### Formation energy and mean nearest-neighbour distance of crystals that contain aluminium

The table lists the formation energy and mean nearest-neighbour distance of 11 crystals that contain aluminium, all calculated with PBEsol in GPAW. Calculations of this kind do not show whether all of these crystals can be made, and some of them exist only on paper.

| crystal | structure | formation energy (eV/atom) | mean nearest-neighbour distance (Å) |
|---|---|---|---|
| TiNb3Al12 | Im-3m | -0.29 | 2.79 |
| Al4GaTl3 | R-3m | 0.24 | 3.10 |
| Al5Cu | R-3c | 0.02 | 2.78 |
| TiTaAl2 | I4/mmm | -0.33 | 2.80 |
| Al4CoOs3 | Im-3m | -0.38 | 2.57 |
| ScAl2Ag3O6 | C2/m | -2.08 | 1.98 |
| Al5Sn | C2/m | 0.08 | 2.85 |
| BaHfAl2O6 | I-42m | -2.96 | 2.02 |
| Zr2HfAl3Ni3 | Amm2 | -0.67 | 2.55 |
| GaAlAs2 | P1 | -0.36 | 2.46 |
| Al2In | CdI2 type | 0.13 | 2.90 |

The largest mean nearest-neighbour distance belongs to Al4GaTl3 (3.10 Å) and the smallest to ScAl2Ag3O6 (1.98 Å). Sorting the table by formation energy shows the mean nearest-neighbour distance increasing for the most part. A departure from this is found for Al5Cu and TiTaAl2. Although the formation energy of Al5Cu is higher (0.02 eV/atom versus -0.33 eV/atom), its mean nearest-neighbour distance is smaller (2.78 Å versus 2.80 Å).